# Computed density of states near the Fermi level, lattice parameter c and formation energy of crystals of space group P-62m that contain rhodium

The calculations covered 6 crystals of space group P-62m that contain rhodium. They were done in the unnamed code with PBEsol. The table records the density of states near the Fermi level, lattice parameter c and formation energy for each.

| crystal | DOS within 0.2 eV of the Fermi level (states/eV per atom) | c (Å) | formation energy (eV/atom) |
|---|---|---|---|
| Rh5Mo | 1.1 | 4.31 | -0.176 |
| Zr3Al3Cu2Rh | 0.8 | 4.01 | -0.598 |
| Zr3Al3PdRh2 | 0.5 | 3.43 | -0.848 |
| ThAlRh | 0.6 | 4.14 | -0.882 |
| ThGaRh | 0.6 | 4.08 | -0.904 |
| ScRhGe | 0.4 | 3.80 | -1.038 |

The lattice parameter c ranged from 3.43 Å for Zr3Al3PdRh2 to 4.31 Å for Rh5Mo. Lattice parameter c and density of states near the Fermi level tended to rise together. A larger lattice parameter c usually came with a higher density of states near the Fermi level. An exception appeared with ThAlRh. Its lattice parameter c of 4.14 Å exceeded the 4.01 Å of Zr3Al3Cu2Rh. Its density of states near the Fermi level of 0.6 states/eV per atom was nonetheless lower than that of Zr3Al3Cu2Rh, which was 0.8 states/eV per atom.